# Table of defect formation energy and maximum shift of a host atom for point defects in crystals that contain carbon

The table lists defect formation energy and maximum shift of a host atom for 18 point defects in crystals that contain carbon. All values were calculated at the PET-MAD-S 1.6 level with UPET.

\begin{tabular}{lrrrr}
\hline
crystal & crystal structure & defect & defect formation energy (eV) & max. shift of a host atom (Å) \\
\hline
TaC & I4/mmm & Ta vacancy, −1.6\% biaxial strain in the (001) plane, cell of 31 atoms & 2.3 & 0.1 \\
Hf2TiCN2 & P-3m1 & N-on-C antisite, cell of 24 atoms & -1.6 & 0.0 \\
WSiC2 & P3m1 & Si-on-W antisite (site 2 of 3), cell of 48 atoms & -0.7 & 0.2 \\
Ta5NbC3N3 & Imm2 & N vacancy (next to 5 Ta), cell of 35 atoms & 2.9 & 0.1 \\
Hf2TiAlC4 & Pmmm & Hf vacancy, cell of 31 atoms & 9.9 & 0.1 \\
Hf4TiCN4 & R3m & C-on-N antisite (site 4 of 4), cell of 30 atoms & 1.4 & 0.0 \\
TiTa3Nb2C3 & Cm & C vacancy (next to 1 Nb and 5 Ta), cell of 26 atoms & 2.7 & 0.1 \\
Si3Ge2C & Imm2 & Si vacancy (next to 2 C), cell of 29 atoms & 1.9 & 0.5 \\
TaNbC & P3m1 & C vacancy, cell of 26 atoms & 2.7 & 0.0 \\
Si2GeC & P3m1 & F interstitial, cell of 37 atoms & -2.3 & 0.1 \\
Si2Pb3C3 & – & C vacancy (site 1 of 3), sheet, cell of 31 atoms & -2.4 & 1.7 \\
Ti2CN & P4/mmm & Ti vacancy (next to 2 C and 4 N), cell of 31 atoms & 5.6 & 0.1 \\
ZrHf2TiC2N2 & P4/mmm & C vacancy, cell of 31 atoms & 1.8 & 0.1 \\
GeSn2C & P-4m2 & C-on-Ge antisite, cell of 32 atoms & 1.6 & 0.3 \\
ZrHf4C5 & R-3m & Zr-on-Hf antisite (site 2 of 2), cell of 30 atoms & 0.1 & 0.0 \\
W2C & Pbcn & C vacancy, cell of 23 atoms & 0.7 & 0.1 \\
HfNbCN & R3m & Hf vacancy, cell of 27 atoms & 4.3 & 0.2 \\
Si5C3 & P3m1 & Li interstitial, cell of 33 atoms & 1.2 & 0.3 \\
\hline
\end{tabular}

Across the listed crystals, maximum shift of a host atom and defect formation energy vary without a clear connection. The 5 crystals that contain silicon have a mean defect formation energy of -0.5 eV. For the others, the mean is 2.6 eV. Each defect is neutral, and its energy is computed for atoms exchanged with the pure elements.